Calculated values of band gap and surface energy are tabulated for 20 films that contain oxygen. The method is PW91 and the program SIESTA 5.4.2.

| crystal | crystal structure | film | band gap (eV) | surface energy (J/m²) |
|---|---|---|---|---|
| Mg2ZnO3(001) | Immm | 9.1 Å | 1.4 | 2.2 |
| OsO2(001) | rutile | 11.2 Å | 0.0 | 2.1 |
| MgZnO2(11-20) | R-3m | 6.0 Å | 1.1 | 1.9 |
| TiO2(001) | P4_2/mnm | 7.4 Å | 1.5 | 1.7 |
| ZrSiO4(110) | F-43m | 8.8 Å | 1.1 | 1.4 |
| Au2O3(010) | Fdd2 | 13.0 Å | 0.2 | 1.2 |
| CuRhO2(10-10) | R-3m | 4.5 Å | 0.0 | 1.1 |
| SnO2(100) | rutile | 4.8 Å | 1.4 | 1.1 |
| RuWO4(010) | Cmmm | 6.8 Å | 0.0 | 1.1 |
| MnO2(100) | rutile | 6.7 Å | 0.0 | 1.1 |
| ZnO(10-10) | wurtzite | 8.5 Å | 1.2 | 1.1 |
| MgO(001) | rock salt | 8.4 Å | 3.8 | 1.0 |
| GeO2(0001) | P3_121 | 7.7 Å | 2.4 | 0.9 |
| Al2O3(100) | C2/m | 11.6 Å | 4.3 | 0.8 |
| LaCuSbO(100) | P4/nmm | 8.2 Å | 0.0 | 0.7 |
| CuO(101) | P4_2/mmc | 5.1 Å | 0.0 | 0.7 |
| YTaO4(010) | P2/c | 5.4 Å | 4.6 | 0.6 |
| ZnCdO2(110) | P4/mmm | 6.8 Å | 0.0 | 0.6 |
| Li2NiAuO4(100) | I-4m2 | 4.3 Å | 0.0 | 0.5 |
| BaO2(001) | I4/mmm | 13.8 Å | 2.5 | 0.3 |

No consistent trend connects the surface energy with the band gap in the table. The extremes of surface energy are Mg2ZnO3(001) with 2.2 J/m² and BaO2(001) with 0.3 J/m².